## Point defects in crystals that contain ruthenium: distance to the site's neighbours and change in volume per atom

Each row holds one of 7 point defects in crystals that contain ruthenium. The columns give the distance to the site's neighbours and change in volume per atom, calculated with MACE-MPA-0 in MACE.

```
crystal	crystal structure	defect	mean distance to neighbours (Å)	change in volume (%)
Ti2Al3Ru	I-4m2	16.7% Ge	2.87	-0.20
Nb3Ru	P4/mmm	Ti-doped, cell of 32 atoms	2.79	-0.38
AgPtRu2	P3m1	5.56% Au	2.77	0.61
Co3RuSi4	R3	As-doped, cell of 32 atoms	2.64	0.85
TaRuSb	half-Heusler	Mn-doped, cell of 24 atoms	2.64	-0.66
FeRu2Si	Heusler	Co-doped, cell of 32 atoms	2.52	-0.72
LaRu2SbO6	R3	16.7% N	1.82	2.13
```

Among these crystals, the change in volume per atom is largest for LaRu2SbO6 with 16.7% N (2.13 %). It is smallest for Co-doped FeRu2Si (−0.72 %). Knowing the change in volume per atom of a crystal here gives no clear hint about its distance to the site's neighbours.